Point defects in crystals that contain platinum: outward shift of the neighbours, maximum shift of a host atom and density of states near the Fermi level

For 11 point defects in crystals that contain platinum I ran PBEsol calculations in the unnamed plane-wave code. The table gives the resulting outward shift of the neighbours, maximum shift of a host atom and density of states near the Fermi level.

```
crystal      crystal structure                                                             defect  mean outward shift of neighbours (Å)  max. shift of a host atom (Å)  DOS within 0.4 eV of the Fermi level (states/eV per atom)
Ni3Pd2PtSi3               Amm2  Pt-on-Si antisite (next to 6 Ni, 2 Pd and 1 Pt), cell of 36 atoms                                 0.133                           0.42                                                      0.395
Pt2Si3Sn2C3               P3m1                         C vacancy (next to 1 Si), cell of 39 atoms                                 0.117                           0.12                                                      0.232
HfPtSi2                 Pmn2_1                                Hf-on-Pt antisite, cell of 32 atoms                                 0.076                           1.00                                                      0.346
ZnCuAgPt                  Pmm2                                Ag-on-Zn antisite, cell of 32 atoms                                 0.028                           0.13                                                      0.320
CoPtSi2                 Pmn2_1                  Co-on-Si antisite (site 1 of 2), cell of 32 atoms                                 0.012                           0.15                                                      0.406
Pt2W                      Immm                                        W vacancy, cell of 26 atoms                                −0.004                           0.05                                                      0.591
NiPd2PtSi4                  Pm                  Pd-on-Pt antisite (site 2 of 2), cell of 32 atoms                                −0.005                           0.02                                                      0.281
MnPt8                   I4/mmm       Mn-on-Pt antisite (next to 2 Mn and 10 Pt), cell of 27 atoms                                −0.027                           0.09                                                      1.070
LiZn3CdPt3               P-4m2   Zn vacancy (next to 2 Cd, 2 Li, 6 Pt and 2 Zn), cell of 31 atoms                                −0.036                           0.24                                                      0.338
Mn2Ni3Pt3                 P4mm  Ni-on-Pt antisite (next to 4 Mn, 4 Ni and 4 Pt), cell of 32 atoms                                −0.041                           0.06                                                      0.929
AuPtSn8                   C222                  Pt-on-Sn antisite (site 2 of 2), cell of 30 atoms                                −0.113                           0.83                                                      0.422
```

In this table the outward shift of the neighbours does not follow the maximum shift of a host atom in any clear way. The Hf-on-Pt antisite in HfPtSi2 has the largest maximum shift of a host atom in the table, 1.00 Å. The Pd-on-Pt antisite in NiPd2PtSi4 has the smallest, 0.02 Å.